For 7 crystals with the rock-salt structure, the table gives the Debye temperature, mean nearest-neighbour distance, longitudinal speed of sound and elastic constant C44 as calculated with PW91 using SIESTA.

```
crystal  elastic Debye temperature (K)  mean nearest-neighbour distance (Å)  longitudinal speed of sound (km/s)  C44 (GPa)
TiN                              920.2                               2.1286                                10.0        166
ZrN                              663.3                               2.3032                                 8.0        121
LaN                              404.8                               2.6628                                 5.7         76
CdSe                             244.8                               2.8691                                 3.9         24
KF                               331.3                               2.7018                                 4.7         14
RbF                              250.8                               2.8574                                 3.8         14
CsF                              174.4                               3.0276                                 3.0          9
```

The order by mean nearest-neighbour distance is the exact reverse of the order by Debye temperature, without exception. With one element replaced by the next in its group, the mean nearest-neighbour distance grows each time: KF 2.7018 Å, RbF 2.8574 Å, CsF 3.0276 Å.